### Calculated mean nearest-neighbour distance and density of crystals with the bcc structure

Calculations with SevenNet-0, performed in SevenNet, provide the mean nearest-neighbour distance and density of the 6 crystals with the bcc structure gathered in the following table.

| crystal | mean nearest-neighbour distance (Å) | density (g/cm³) |
|---|---|---|
| Rh | 2.643 | 12.02 |
| Nb | 2.875 | 8.43 |
| Sb | 3.277 | 7.46 |
| In | 3.307 | 6.85 |
| V | 2.597 | 6.27 |
| Ga | 2.917 | 6.06 |

In terms of mean nearest-neighbour distance, the table spans from V, at 2.597 Å, up to In, at 3.307 Å. There is no evident connection here between the density and the mean nearest-neighbour distance.